**Films with (100) faces and their calculated density of states near the Fermi level and work function**

In the table below are the density of states near the Fermi level and work function of 14 films with (100) faces. These values were not taken from elsewhere but calculated by us with vdW-DF-cx in VASP. Structural relaxation had already been carried out with PBEsol before these values were calculated.

```
crystal,crystal structure,film,DOS within 0.2 eV of the Fermi level (states/eV per atom),work function (eV)
BaPd2As2(100),I4/mmm,8.9 Å,0.39,3.776
InAu3(100),Pmmn,9.4 Å,0.41,4.981
NiSi(100),Pnma,10.2 Å,0.43,4.959
V5Se2O8(100),–,"11 Å, Se at the surface",0.46,5.176
Ti2Si3Ge(100),C2,8.4 Å,0.49,4.345
V5S2O8(100),–,"11 Å, S at the surface",0.49,5.861
Hf2Ge2BiSb(100),–,"8 Å, Bi at the surface",0.59,4.136
MnCoGe2(100),C2/m,5.5 Å,0.62,4.350
VCoB2(100),I-4m2,7.4 Å,0.72,4.697
ZrGa3(100),I4/mmm,3.9 Å,0.75,4.048
IrO2(100),rutile,6.7 Å,0.79,6.322
FeMoSi2(100),P2_1,9.3 Å,0.86,4.033
WMo(100),Cmmm,11.0 Å,0.88,4.223
V2CoRhGe2(100),Pmn2_1,3.7 Å,1.20,4.698
```

The highest density of states near the Fermi level in the table belongs to V2CoRhGe2(100) (1.20 states/eV per atom), and the lowest to BaPd2As2(100) (0.39 states/eV per atom). Within this set, the density of states near the Fermi level does not follow the work function in any recognisable way.